### Density and volume per atom for crystals of two elements

For 9 crystals of two elements, the table shows density and volume per atom. These are results of PET-MAD-S 1.6 calculations run in UPET. Mean atomic mass is not a calculated result. It follows from the formula.

```
crystal    structure  mean atomic mass (u)  density (g/cm³)  volume per atom (Å³)
Nb2O5         I4/mmm                 37.97              3.4                 18.80
Si5Ge3          Amm2                 44.79              3.5                 21.07
GaAs            R-3m                 72.32              5.2                 23.00
PbSe     zinc blende                143.09              6.0                 39.78
Bi3Sb5            Cm                154.47              7.6                 33.69
InAu              Pm                155.89             11.8                 21.94
HfNi            Cmcm                118.59             12.3                 15.97
Mn3Ir       P6_3/mmc                 89.26             12.9                 11.49
TiW4            C2/m                156.65             16.3                 15.97
```

Of the crystals listed, TiW4 has the highest density (16.3 g/cm³). The lowest belongs to Nb2O5 (3.4 g/cm³). On the whole, the density is higher where the mean atomic mass is higher. Not every pair follows the tendency. Bi3Sb5 has a higher mean atomic mass than Mn3Ir (154.47 u and 89.26 u), but its density is lower (7.6 g/cm³ and 12.9 g/cm³). Why is Bi3Sb5 less dense than Mn3Ir when its atoms are heavier? They take up more room, at 33.69 Å³ per atom against 11.49 Å³. Density is mean atomic mass over volume per atom, and here the volume wins. The mean atomic mass hardly differs between Bi3Sb5 and TiW4, 154.47 u and 156.65 u. Their density does: 7.6 g/cm³ and 16.3 g/cm³.